We calculate the elastic constant C44, elastic constant C13 and longitudinal speed of sound of 10 crystals that contain strontium with rigid-ion Morse, using LAMMPS, and collect the results in the table below. We take the mean atomic mass from the formula, not from the calculations.

| crystal | structure | mean atomic mass (u) | C44 (GPa) | C13 (GPa) | longitudinal speed of sound (km/s) |
|---|---|---|---|---|---|
| BaSr2O3 | P-3m1 | 60.09 | 53 | 52.96 | 4.63 |
| Sr4ZrO6 | R-3c | 48.88 | 42 | 43.66 | 4.85 |
| BaSrTiO4 | I4mm | 48.12 | 37 | 75.05 | 5.62 |
| Ba2SrTi3O9 | P-3m1 | 43.32 | 77 | 78.62 | 7.04 |
| Sr2ZrSnO6 | P4mm | 48.12 | 79 | 80.16 | 7.22 |
| Ba2SrZr3O9 | P-3m1 | 52.00 | 127 | 127.64 | 7.34 |
| Sr3Zr2SnO9 | P4/mmm | 47.20 | 76 | 77.44 | 7.40 |
| BaSrZr2O6 | P4/mmm | 50.34 | 76 | 77.21 | 7.43 |
| BaSr2Zr3O9 | P4/mmm | 48.68 | 74 | 75.50 | 7.54 |
| SrCaGe2O6 | P4/mmm | 36.90 | 155 | 156.33 | 7.98 |

The elastic constant C44 ranges from 37 GPa for BaSrTiO4 to 155 GPa for SrCaGe2O6. The table shows a tendency for elastic constant C13 and elastic constant C44 to rise together. One departure is seen for BaSrTiO4, whose elastic constant C13 of 75.05 GPa is higher than the 52.96 GPa of BaSr2O3, while its elastic constant C44 of 37 GPa is lower than the 53 GPa of BaSr2O3. The calculations do not establish that each crystal can be made, and a few of them exist only on paper.